The following 17 crystals that contain gallium were calculated with PET-OMat-S in UPET, and the table reports their transverse speed of sound, elastic constant C13, Young's modulus and elastic constant C33.

| crystal | transverse speed of sound (km/s) | C13 (GPa) | Young's modulus (GPa) | C33 (GPa) |
|---|---|---|---|---|
| Al2GaBN4 (I-42m) | 5.9 | 151 | 355.8 | 336.1 |
| GaAlN2 (P3m1) | 5.0 | 81 | 289.4 | 363.1 |
| Sc2GaN3 (P-3m1) | 4.2 | 93 | 233.8 | 384.5 |
| GaAlP2 (R3m) | 3.9 | 37 | 121.1 | 161.5 |
| Cr4GaIn (P4/nmm) | 3.1 | 79 | 190.1 | 154.8 |
| AlGa2Co2 (P-3m1) | 3.1 | 72 | 171.4 | 281.4 |
| AlGa6As4P3 (R3m) | 3.1 | 31 | 104.1 | 140.6 |
| Ga3AsPN (P3m1) | 2.9 | 45 | 107.2 | 175.8 |
| Ga5SbAs2P2 (I-4m2) | 2.8 | 42 | 95.7 | 95.8 |
| Ga4SbAsP2 (R3m) | 2.8 | 29 | 90.2 | 125.3 |
| AlGaSbAs (P3m1) | 2.6 | 24 | 79.8 | 113.3 |
| GaInAsP (P3m1) | 2.6 | 27 | 79.6 | 128.3 |
| Ga4InAs5 (R3m) | 2.6 | 28 | 82.8 | 116.2 |
| Ga6BSb4As3 (R3m) | 2.5 | 26 | 83.4 | 118.0 |
| AlGa5Sb6 (R3) | 2.3 | 20 | 68.3 | 94.0 |
| Ga3In4Sb6As (R3m) | 2.0 | 21 | 54.7 | 81.8 |
| BaGa4Au3 (P4/mmm) | 1.4 | 48 | 48.8 | 80.2 |

The Young's modulus is highest for Al2GaBN4 and lowest for BaGa4Au3, with values of 355.8 GPa and 48.8 GPa respectively. Crystals with a higher transverse speed of sound tend to have a higher Young's modulus as well, although the trend is not without exceptions.

A case that does not fit is the comparison of GaAlP2 (transverse speed of sound 3.9 km/s, Young's modulus 121.1 GPa) with Cr4GaIn (transverse speed of sound 3.1 km/s, Young's modulus 190.1 GPa), where the higher transverse speed of sound is accompanied by a lower Young's modulus. A second departure is seen for AlGaSbAs relative to Ga6BSb4As3: the transverse speed of sound of AlGaSbAs is higher, 2.6 km/s versus 2.5 km/s, whereas its Young's modulus is lower, 79.8 GPa versus 83.4 GPa. Averaged over the 4 crystals that contain nitrogen, the Young's modulus is 246.6 GPa. The remaining crystals average 97.7 GPa.